## Minimum direct gap, electron affinity and ionisation energy of films that contain silicon

This table covers 6 films that contain silicon. For each crystal it gives the minimum direct gap, electron affinity and ionisation energy. The values come from calculations with AM05, run in SIESTA. The geometries come from an earlier relaxation with PBE, a separate method.

| crystal | crystal structure | film | minimum direct gap (eV) | electron affinity (eV) | ionisation energy (eV) |
|---|---|---|---|---|---|
| Si2Ge(001) | C2/c | 9.7 Å, H-capped | 0.898 | 3.56 | 4.39 |
| TiSi3C4(11-20) | P3m1 | 6.3 Å | 1.034 | 3.65 | 4.68 |
| ZnSiO3(100) | C2/m | 17.8 Å | 1.386 | 4.87 | 6.21 |
| Si2GeSn(11-20) | P3m1 | 8.2 Å, H-capped | 1.468 | 3.19 | 4.54 |
| SiC(10-10) | P6_3mc | 5.4 Å, H-capped | 3.108 | 1.92 | 5.03 |
| SiO2(110) | I-4 | 12.5 Å | 3.914 | 4.25 | 8.15 |

Crystals with a higher ionisation energy mostly have a larger minimum direct gap as well. Compare TiSi3C4(11-20) with Si2GeSn(11-20). The ionisation energy is higher for TiSi3C4(11-20) (4.68 eV against 4.54 eV). The minimum direct gap is smaller for TiSi3C4(11-20) (1.034 eV against 1.468 eV). This runs against the tendency.